Calculated mean nearest-neighbour distance and surface energy of films with (111) faces

We calculate the mean nearest-neighbour distance and surface energy of 18 films with (111) faces with PET-OMat-S in UPET 0.3.1, and the table below gives the results.

\begin{tabular}{lrrrr}
\hline
crystal & crystal structure & film & mean nearest-neighbour distance (Å) & surface energy (J/m²) \\
\hline
ScPd3(111) & Cu3Au type & 4.6 Å & 2.6960 & 1.37 \\
TiAl3(111) & Cu3Au type & 9.1 Å & 2.7340 & 1.03 \\
Ba2Si(111) & antifluorite & 4.6 Å & 3.5283 & 0.28 \\
Co(111) & fcc & 12.0 Å & 2.4529 & 2.06 \\
Cr(111) & bcc & 7.3 Å & 2.3263 & 3.59 \\
Mo(111) & bcc & 5.5 Å & 2.5097 & 2.87 \\
LiPd3(111) & Cu3Au type & 9.0 Å & 2.7123 & 1.13 \\
Ag(111) & fcc & 7.2 Å & 2.9249 & 0.72 \\
Al2Pt(111) & antifluorite & 17.0 Å & 2.5514 & 1.05 \\
Ni3Cu(111) & Cu3Au type & 6.0 Å & 2.4666 & 1.91 \\
NiSi2(111) & fluorite & 6.2 Å & 2.3310 & 1.14 \\
GaNi3(111) & Cu3Au type & 8.3 Å & 2.4898 & 1.63 \\
FeNi3(111) & Cu3Au type & 4.0 Å & 2.4245 & 2.05 \\
Ni(111) & fcc & 10.0 Å & 2.4623 & 2.05 \\
VPt3(111) & Cu3Au type & 9.1 Å & 2.6588 & 1.56 \\
Cu3Pt(111) & Cu3Au type & 6.4 Å & 2.5916 & 1.49 \\
TiGa3(111) & Cu3Au type & 11.4 Å & 2.7160 & 0.53 \\
NiAs2(111) & fluorite & 10.2 Å & 2.4977 & 0.50 \\
\hline
\end{tabular}

Crystals with a larger mean nearest-neighbour distance mostly have a lower surface energy. Mo(111) and NiSi2(111) go against this tendency. The mean nearest-neighbour distance of Mo(111) is larger (2.5097 Å against 2.3310 Å), yet its surface energy is higher (2.87 J/m² against 1.14 J/m²). A close match in mean nearest-neighbour distance (2.4666 Å for Ni3Cu(111), 2.4977 Å for NiAs2(111)) does not carry over to the surface energy, which is 1.91 J/m² for Ni3Cu(111) and 0.50 J/m² for NiAs2(111).